The following table gives calculated volume per atom, density and formation energy for 8 crystals that contain barium. The calculations used PBEsol and were carried out in VASP 6.6.1.

```
crystal	structure	volume per atom (Å³)	density (g/cm³)	formation energy (eV/atom)
Ba3LiN	P6_3/mmc	38.338	3.750	-0.35
BaAl9FeNi	P-6m2	17.712	3.865	-0.39
Ba3Ti2SnO9	Pmm2	13.155	6.483	-2.95
Ba2TiSnSe6	P4/mmm	27.348	5.556	-1.13
BaAgF3	cubic perovskite	17.978	5.582	-2.34
BaSrLi2H6	P4/mmm	11.498	3.537	-0.56
Ba3Sn2B6O16	P-1	12.365	4.826	-2.50
BaCa2Bi2	Cmc2_1	36.286	5.816	-0.94
```

Sorting by density and by formation energy gives broadly opposite orders, since crystals with a higher density tend to have a lower formation energy. BaCa2Bi2 and Ba3Sn2B6O16 go against this tendency. The density of BaCa2Bi2 (5.816 g/cm³) is higher than that of Ba3Sn2B6O16 (4.826 g/cm³), yet its formation energy (-0.94 eV/atom) is higher than the formation energy of Ba3Sn2B6O16 (-2.50 eV/atom).